Computed maximum gap near the Fermi level and maximum shift of a host atom for point defects in crystals that contain germanium

This table gathers maximum gap near the Fermi level and maximum shift of a host atom for 11 point defects in crystals that contain germanium. All of them came from PBE calculations run in GPAW.

<table>
<tr><th>crystal</th><th>crystal structure</th><th>defect</th><th>max. gap near the Fermi level (eV)</th><th>max. shift of a host atom (Å)</th></tr>
<tr><td>GeC</td><td>P6_3mc</td><td>Ge interstitial, cell of 37 atoms</td><td>0.510</td><td>2.225</td></tr>
<tr><td>GeSb2Te4</td><td>–</td><td>Te-on-Sb antisite (site 2 of 2), sheet, cell of 28 atoms</td><td>0.245</td><td>0.694</td></tr>
<tr><td>SiGeO4</td><td>Cc</td><td>Ge vacancy (site 1 of 2), cell of 23 atoms</td><td>2.514</td><td>0.576</td></tr>
<tr><td>Si2GeO6</td><td>C2</td><td>O vacancy (site 2 of 3), cell of 35 atoms</td><td>4.104</td><td>0.571</td></tr>
<tr><td>Ge2TeS</td><td>Cm</td><td>S-on-Ge antisite (next to 2 S and 1 Te), cell of 36 atoms</td><td>0.272</td><td>0.569</td></tr>
<tr><td>GeTe</td><td>R3m</td><td>O interstitial, cell of 33 atoms</td><td>0.443</td><td>0.492</td></tr>
<tr><td>Ge7Te4SeS2</td><td>Cm</td><td>Ge vacancy (site 6 of 7), cell of 41 atoms</td><td>0.479</td><td>0.413</td></tr>
<tr><td>SiGeN2O</td><td>Cm</td><td>O vacancy (next to 2 Ge), cell of 29 atoms</td><td>2.834</td><td>0.297</td></tr>
<tr><td>GeSiC2</td><td>R3m</td><td>Ge-on-C antisite (next to 1 Ge and 3 Si), cell of 28 atoms</td><td>1.251</td><td>0.278</td></tr>
<tr><td>Si2GeN4</td><td>I-42d</td><td>Ge-on-Si antisite, cell of 28 atoms</td><td>2.960</td><td>0.098</td></tr>
<tr><td>Si3Ge</td><td>P3m1</td><td>Ge-on-Si antisite (next to 1 Ge and 3 Si), −1.5% biaxial strain in the (0001) plane, cell of 36 atoms</td><td>0.383</td><td>0.048</td></tr>
</table>

Among these crystals, the Ge interstitial in GeC had the largest maximum shift of a host atom, at 2.225 Å, and the Ge-on-Si antisite in Si3Ge the smallest, at 0.048 Å. No clear link between the maximum gap near the Fermi level and the maximum shift of a host atom emerged from these values.